# Films with (110) faces and their calculated mean nearest-neighbour distance and work function

The table below gives the mean nearest-neighbour distance and work function of 14 films with (110) faces. I calculated all values with PBE in Quantum ESPRESSO 7.5.

\begin{tabular}{lrrrr}
\hline
crystal & crystal structure & film & mean nearest-neighbour distance (Å) & work function (eV) \\
\hline
In2AgSn(110) & P4/mmm & 4.7 Å & 3.07 & 4.21 \\
InBi(110) & zinc blende & 19.4 Å & 2.96 & 4.14 \\
Ag(110) & fcc & 17.6 Å & 2.90 & 4.19 \\
Nb(110) & bcc & 4.7 Å & 2.69 & 4.43 \\
HfTaSi(110) & Fmmm & 4.5 Å & 2.66 & 3.96 \\
LuScP2(110) & P4/mmm & 5.4 Å & 2.66 & 4.11 \\
Cu3Pt(110) & Pmmm & 8.7 Å & 2.58 & 5.01 \\
Ir(110) & fcc & 4.1 Å & 2.57 & 4.82 \\
TiCu(110) & P4/nmm & 8.8 Å & 2.56 & 4.33 \\
Fe2NiPt(110) & Pmmm & 8.6 Å & 2.51 & 4.95 \\
TiCo(110) & CsCl type & 6.3 Å & 2.50 & 4.16 \\
PdPtSi(110) & half-Heusler & 4.1 Å & 2.42 & 5.12 \\
ZnO(110) & rock salt & 4.6 Å & 2.11 & 4.97 \\
NbC(110) & zinc blende & 5.1 Å & 2.04 & 3.91 \\
\hline
\end{tabular}

Sorting the crystals by work function does not bring their mean nearest-neighbour distances into any recognizable pattern. Of the crystals in the table, In2AgSn(110) has the largest mean nearest-neighbour distance (3.07 Å) and NbC(110) the smallest (2.04 Å).